**Calculated formation energy, density, minimum direct gap and lattice parameter a of crystals of space group C2/m that contain nitrogen**

Calculated formation energy, density, minimum direct gap and lattice parameter a are tabulated for 7 crystals of space group C2/m that contain nitrogen. Calculations were done with r2SCAN+rVV10 in VASP.

| crystal | formation energy (eV/atom) | density (g/cm³) | minimum direct gap (eV) | a (Å) |
|---|---|---|---|---|
| GaB2N3 | −0.822 | 3.540 | 2.860 | 13.749 |
| InBN2 | −0.184 | 5.833 | 0.444 | 12.243 |
| B2PN | −0.338 | 2.237 | 1.466 | 14.594 |
| AlB2N3 | −1.117 | 2.439 | 3.416 | 13.719 |
| AlBN2 | −1.019 | 2.504 | 3.471 | 13.402 |
| GaBN2 | −0.592 | 4.042 | 2.774 | 13.381 |
| PdH12N6O4 | −0.379 | 2.247 | 0.259 | 10.296 |

Where the minimum direct gap is larger, the formation energy is usually lower. Compare InBN2 (minimum direct gap 0.444 eV, formation energy −0.184 eV/atom) with PdH12N6O4 (minimum direct gap 0.259 eV, formation energy −0.379 eV/atom). InBN2 has the larger minimum direct gap, yet the higher formation energy.

The largest minimum direct gap is found for AlBN2 (3.471 eV), the smallest for PdH12N6O4 (0.259 eV). For the series AlBN2 3.471 eV, GaBN2 2.774 eV, InBN2 0.444 eV, one element is replaced by the next heavier member of its group each time. The minimum direct gap falls at every step.